Computed maximum shift of a host atom and outward shift of the neighbours of selected silicon vacancies in crystals that contain germanium

The table lists the maximum shift of a host atom and outward shift of the neighbours of 15 silicon vacancies in crystals that contain germanium, calculated with Tersoff in LAMMPS.

| crystal | crystal structure | defect | max. shift of a host atom (Å) | mean outward shift of neighbours (Å) |
|---|---|---|---|---|
| SiGe3 | C2/m | Si vacancy, +1% biaxial strain in the (11-20) plane, cell of 31 atoms | 0.14 | 0.1 |
| Si15Ge | Amm2 | Si vacancy (site 7 of 8), cell of 31 atoms | 0.20 | 0.2 |
| Si7Ge5 | P3m1 | Si vacancy (site 4 of 7), cell of 47 atoms | 0.21 | 0.2 |
| Si4Ge | Imm2 | Si vacancy (site 2 of 5), cell of 29 atoms | 0.21 | 0.2 |
| Si9Ge | R3m | Si vacancy (site 9 of 9), cell of 29 atoms | 0.24 | 0.1 |
| Si11Ge | Cm | Si vacancy (site 1 of 11), cell of 35 atoms | 0.25 | 0.2 |
| Si7Ge3 | Cm | Si vacancy (site 3 of 7), cell of 29 atoms | 0.25 | 0.2 |
| Si3Ge2 | Imm2 | Si vacancy (site 1 of 6), cell of 29 atoms | 0.25 | 0.2 |
| SiGe | Cm | Si vacancy (site 4 of 6), cell of 23 atoms | 0.26 | 0.1 |
| Si3Ge5 | Pmm2 | Si vacancy (next to 3 Ge and 1 Si), +0.75% biaxial strain in the (100) plane, cell of 31 atoms | 0.27 | 0.2 |
| Si5Ge | P3m1 | Si vacancy (site 3 of 5), cell of 23 atoms | 0.76 | 0.6 |
| Si5Ge3 | P3m1 | Si vacancy (site 4 of 5), cell of 31 atoms | 0.77 | 0.6 |
| Si2Ge | Cm | Si vacancy (site 8 of 8), cell of 23 atoms | 0.82 | 0.2 |
| Si13Ge3 | Cm | Si vacancy (site 9 of 13), cell of 31 atoms | 0.82 | 0.2 |
| SiGe2 | P3m1 | Si vacancy (site 4 of 4), cell of 47 atoms | 2.47 | −0.6 |

The data give no indication of a systematic dependence of the outward shift of the neighbours on the maximum shift of a host atom. The largest maximum shift of a host atom in the table is found for the Si vacancy in SiGe2, with 2.47 Å. The smallest maximum shift of a host atom is that of the Si vacancy in SiGe3, with 0.14 Å.